The table below holds calculated values of effective electron mass and minimum direct gap for 6 crystals that contain tellurium. All of them come from PW91 runs in FLEUR MaX-R8.1. All structures were relaxed with PBEsol before these calculations.

| crystal | structure | electron mass (mₑ) | minimum direct gap (eV) |
|---|---|---|---|
| BeTe | zinc blende | 0.4 | 3.649 |
| Zn2TeSe | P3m1 | 0.1 | 0.535 |
| CdTe | zinc blende | 0.1 | 0.696 |
| PbTe | rock salt | 0.1 | 0.708 |
| Ba3TeO2 | I4/mmm | 0.3 | 1.498 |
| ZnPbTeSe | P3m1 | 0.3 | 1.472 |

A larger minimum direct gap tends to go with a larger effective electron mass. BeTe has the largest minimum direct gap in the table, 3.649 eV, and Zn2TeSe the smallest, 0.535 eV.